## Results for crystals that contain fluorine: Debye temperature, longitudinal speed of sound and Poisson's ratio

The values below were calculated, not measured. They cover Debye temperature, longitudinal speed of sound and Poisson's ratio for 12 crystals that contain fluorine and were obtained with CHGNet 0.3.0 in the chgnet package. Unlike the other columns, the mean atomic mass followed directly from the formula.

| crystal | mean atomic mass (u) | elastic Debye temperature (K) | longitudinal speed of sound (km/s) | Poisson's ratio |
|---|---|---|---|---|
| MgF2 (Pbcn) | 21 | 531 | 6.7 | 0.30 |
| MgCoF4 (Cmmm) | 27 | 399 | 5.3 | 0.32 |
| Na2FeCoF6 (C2/m) | 27 | 224 | 3.8 | 0.40 |
| MnNF (Pmn2_1) | 29 | 418 | 5.4 | 0.32 |
| FeF2 (rutile) | 31 | 304 | 4.7 | 0.38 |
| K2NaRhF6 (Fm-3m) | 32 | 277 | 4.2 | 0.34 |
| CoNiF4 (Cmmm) | 32 | 327 | 4.7 | 0.35 |
| Rb2SnF6 (P-3m1) | 45 | 181 | 2.7 | 0.31 |
| MnIn2F4 (I4/mmm) | 52 | 176 | 3.2 | 0.39 |
| Cs2SnF6 (P-3m1) | 55 | 156 | 2.6 | 0.34 |
| CuSnPF (P4/mmm) | 58 | 212 | 4.1 | 0.40 |
| CsSnF3 (cubic perovskite) | 62 | 184 | 3.0 | 0.33 |

The highest longitudinal speed of sound was found for MgF2, at 6.7 km/s. The lowest longitudinal speed of sound was that of Cs2SnF6, at 2.6 km/s. Where the longitudinal speed of sound was higher, the Debye temperature was mostly higher too. MnIn2F4 and Rb2SnF6 did not fit the tendency. MnIn2F4 had the higher longitudinal speed of sound, 3.2 km/s against 2.7 km/s, and still the lower Debye temperature, 176 K against 181 K. A mean longitudinal speed of sound of 3.1 km/s was found for the 4 crystals that contain tin, and of 4.8 km/s for the others.